### Calculated volume per atom and density of crystals that contain bromine

Using VASP 6.6.1 with PBE, I calculated the volume per atom and density of 15 crystals that contain bromine, and these are the values. The mean atomic mass is taken from the formula and is not an output of the calculations.

```
crystal    structure  volume per atom (Å³)  density (g/cm³)  mean atomic mass (u)
K3Br      Cu3Au type                 52.05             1.57                  49.3
KBr              R3m                 51.68             1.91                  59.5
CdBr6          Im-3m                 37.97             3.70                  84.5
KPrBr4            P1                 34.95             3.96                  83.3
BiBr2         I4/mmm                 32.51             6.28                 122.9
HoHgBr4        F-43m                 30.88             6.14                 114.2
Si3Br           Cmmm                 30.38             2.24                  41.0
SrBr3          Fm-3m                 30.04             4.52                  81.8
GeBr       NiAs type                 28.10             4.51                  76.3
HfBr     zinc blende                 27.47             7.81                 129.2
Ti3CuBr       P4/mmm                 22.95             4.15                  57.4
MoBr           Fd-3m                 18.43             7.92                  87.9
Si3Br          Fm-3m                 17.48             3.90                  41.0
Ti3Br            R3m                 17.07             5.44                  55.9
H4BrN          P-43m                 11.24             2.41                  16.3
```

As a tendency, I see a higher mean atomic mass in the crystals whose density is higher. An exception to this tendency: Ti3Br has a density of 5.44 g/cm³, above the 3.70 g/cm³ of CdBr6, but its mean atomic mass (55.9 u) is lower than that of CdBr6 (84.5 u). I find CdBr6 less dense than Ti3Br, although its atoms are heavier. The explanation is the volume per atom, which is 37.97 Å³ for CdBr6 and 17.07 Å³ for Ti3Br. At the top of the range in density is MoBr with 7.92 g/cm³, at the bottom K3Br with 1.57 g/cm³.

The densities here come from PBE, which usually gives slightly too large volumes and therefore slightly too low densities.